# A table of point defects in crystals that contain magnesium with their distance to the site's neighbours and change in volume per atom

For 12 point defects in crystals that contain magnesium, the table gives the distance to the site's neighbours and change in volume per atom. These are calculated values, obtained with PBEsol in VASP.

```
crystal     crystal structure                                                              defect  mean distance to neighbours (Å)  change in volume (%)
Mg2Ge            antifluorite                                          In-doped, cell of 48 atoms                             2.81                  1.20
Mg2Zn2SeS3               P3m1                  8.33% Sb, +1.6% biaxial strain in the (0001) plane                             2.64                  1.90
Mg3Zn2S5               I4/mmm                                                            16.7% Ag                             2.59                  0.09
Mg6SeSO4                P-3m1                                          Bi-doped, cell of 48 atoms                             2.70                  3.08
Mg                        hcp                                          Sn-doped, cell of 36 atoms                             3.18                 −0.15
MgCuBi           half-Heusler                                          Ge-doped, cell of 24 atoms                             2.57                 −2.86
MgGeN2                   P3m1  Fe-doped, +2% biaxial strain in the (0001) plane, cell of 36 atoms                             1.72                 −0.83
MgZn7O8                  P3m1                                                             4.17% N                             1.96                  0.08
MgCdSe2                 I-42d                                          Cl-doped, cell of 32 atoms                             2.74                  1.19
MgZnSe2                 I-42d                                          In-doped, cell of 32 atoms                             2.72                  1.68
MgPb2Te2Se               P3m1                                          In-doped, cell of 24 atoms                             3.12                 −0.99
Mg3Ti2O7               Cmc2_1                                                             12.5% V                             1.93                 −0.45
```

We find no clear connection between the change in volume per atom and the distance to the site's neighbours of these crystals. The change in volume per atom ranges from −2.86 % for Ge-doped MgCuBi up to 3.08 % for Bi-doped Mg6SeSO4.